## A survey of volume per atom and effective electron mass in crystals of space group Cm

The table summarizes r2SCAN+rVV10 results from the unnamed code for the volume per atom and effective electron mass of 14 crystals of space group Cm. The mean atomic mass is included for reference. It follows from the formula and is not an outcome of the calculations.

<table>
<tr><th>crystal</th><th>mean atomic mass (u)</th><th>volume per atom (Å³)</th><th>electron mass (mₑ)</th></tr>
<tr><td>WMo3Te5S3</td><td>100</td><td>22.9</td><td>0.626</td></tr>
<tr><td>In6TeSe3S2</td><td>93</td><td>29.6</td><td>0.133</td></tr>
<tr><td>Ge7SnSe8</td><td>79</td><td>24.2</td><td>0.245</td></tr>
<tr><td>LaTa2AlS8</td><td>65</td><td>23.4</td><td>0.797</td></tr>
<tr><td>La3YO6</td><td>60</td><td>15.5</td><td>1.228</td></tr>
<tr><td>Pd2SiGeS6</td><td>51</td><td>21.1</td><td>0.505</td></tr>
<tr><td>Y2HfSiO7</td><td>45</td><td>14.4</td><td>0.490</td></tr>
<tr><td>HfGe5N4O6</td><td>43</td><td>11.1</td><td>0.288</td></tr>
<tr><td>AlGa3PN3</td><td>39</td><td>13.0</td><td>0.191</td></tr>
<tr><td>Y2ZrSiO7</td><td>37</td><td>14.5</td><td>0.506</td></tr>
<tr><td>Mg4ZnCd2O7</td><td>36</td><td>10.5</td><td>0.279</td></tr>
<tr><td>Y2TiSiO7</td><td>33</td><td>13.7</td><td>2.974</td></tr>
<tr><td>Sc2SiGeO7</td><td>28</td><td>11.9</td><td>2.117</td></tr>
<tr><td>MgZn2Si3N6</td><td>27</td><td>10.5</td><td>0.270</td></tr>
</table>

Within this table, the mean atomic mass and the effective electron mass show no clear relation to each other. On average, the effective electron mass comes to 1.300 mₑ for the 4 crystals that contain yttrium and to 0.545 mₑ for the others.